Below are the maximum gap near the Fermi level and maximum atomic spin moment of 11 point defects in crystals that contain oxygen, all calculated with PBE+D3(BJ) using SIESTA 5.4.2. I took the structures from an earlier relaxation with PBEsol.

<table>
<tr><th>crystal</th><th>crystal structure</th><th>defect</th><th>max. gap near the Fermi level (eV)</th><th>max. spin moment of an atom (μB)</th></tr>
<tr><td>GaNO4</td><td>I-4</td><td>Cd-doped, cell of 24 atoms</td><td>3.767</td><td>0.1</td></tr>
<tr><td>LaAl2BiO6</td><td>I-42m</td><td>La vacancy, cell of 39 atoms</td><td>2.523</td><td>0.2</td></tr>
<tr><td>MgZnO2</td><td>P3m1</td><td>Mg vacancy, cell of 35 atoms</td><td>2.009</td><td>0.3</td></tr>
<tr><td>Mg3ZnO4</td><td>Cmmm</td><td>Ag-doped, cell of 32 atoms</td><td>1.854</td><td>0.4</td></tr>
<tr><td>Mg3CdO4</td><td>Pm-3m</td><td>Mg vacancy, cell of 31 atoms</td><td>1.770</td><td>0.0</td></tr>
<tr><td>SrAu2O4</td><td>I4_1/a</td><td>Sr vacancy, cell of 27 atoms</td><td>1.365</td><td>0.2</td></tr>
<tr><td>K2HgO2</td><td>I4/mmm</td><td>Sb-doped, cell of 25 atoms</td><td>1.172</td><td>0.4</td></tr>
<tr><td>MgZnGe2O6</td><td>R3</td><td>Au-doped, cell of 40 atoms</td><td>1.132</td><td>0.5</td></tr>
<tr><td>Mg6ZnCdO8</td><td>P4/mmm</td><td>As-doped, cell of 32 atoms</td><td>1.022</td><td>0.5</td></tr>
<tr><td>GeSn3O8</td><td>Cmmm</td><td>Sn vacancy (site 1 of 2), cell of 23 atoms</td><td>0.963</td><td>0.6</td></tr>
<tr><td>ZnO</td><td>P4_2/mnm</td><td>P-doped, +3% biaxial strain in the (001) plane, cell of 32 atoms</td><td>0.491</td><td>0.4</td></tr>
</table>

The maximum gap near the Fermi level is largest for Cd-doped GaNO4 (3.767 eV) and smallest for P-doped ZnO (0.491 eV). Crystals with a larger maximum atomic spin moment mostly have a smaller maximum gap near the Fermi level. The tendency does not hold for the La vacancy in LaAl2BiO6 and the Mg vacancy in Mg3CdO4. With 0.2 μB against 0.0 μB, the La vacancy in LaAl2BiO6 has the larger maximum atomic spin moment, but its maximum gap near the Fermi level, 2.523 eV, is larger than that of the Mg vacancy in Mg3CdO4, 1.770 eV.